## Computed mean nearest-neighbour distance and surface energy for films with (001) faces that contain sulfur

Each of the 6 films with (001) faces that contain sulfur below appears with its mean nearest-neighbour distance and surface energy. The values come from calculations with PET-OMAD-S in UPET.

| crystal | crystal structure | film | mean nearest-neighbour distance (Å) | surface energy (J/m²) |
|---|---|---|---|---|
| ScS(001) | rock salt | 10.3 Å | 2.5181 | 0.608 |
| KSbS2(001) | C2/c | 5.8 Å | 2.5923 | 0.177 |
| Sn4S5(001) | I4/m | 5.5 Å | 2.5744 | 0.178 |
| AlGaS3(001) | C2/m | 13.5 Å | 2.2652 | 0.684 |
| PdSeS(001) | P2_1/c | 5.7 Å | 2.2409 | 0.652 |
| ReTeS(001) | F-43m | 10.0 Å | 2.4520 | 0.553 |

AlGaS3(001) has the highest surface energy in the table, 0.684 J/m², and KSbS2(001) the lowest, 0.177 J/m². The mean nearest-neighbour distance and the surface energy mostly move in opposite directions in this table. Compare ScS(001) with ReTeS(001): the mean nearest-neighbour distance of ScS(001), 2.5181 Å, exceeds that of ReTeS(001), 2.4520 Å, yet the surface energy of ScS(001), 0.608 J/m², is higher than the 0.553 J/m² of ReTeS(001).